Values of band gaps for 10 crystals of space group R-3m follow. They were calculated with RPBE in GPAW. Before these calculations, each structure was relaxed with PBE. The mean atomic mass is not calculated but follows from the formula.

| crystal | band gap (eV) | mean atomic mass (u) |
|---|---|---|
| BaCaCl2F2 | 3.308 | 47.72 |
| CaZnI2F2 | 3.092 | 66.21 |
| GaAlN2 | 2.251 | 31.18 |
| Hf3PtS8 | 0.567 | 82.25 |
| Zr3PtS8 | 0.530 | 60.44 |
| SiGe | 0.452 | 50.36 |
| Ti3PtS8 | 0.213 | 49.60 |
| NaRuO2 | 0.000 | 39.01 |
| TiNbC2 | 0.000 | 41.20 |
| ZrMoC2 | 0.000 | 52.80 |

Here the band gap says little about the mean atomic mass. With only one element changing down its group, the band gap increases throughout: Ti3PtS8 0.213 eV, Zr3PtS8 0.530 eV, Hf3PtS8 0.567 eV.

With RPBE, calculated band gaps tend to be smaller than measured values.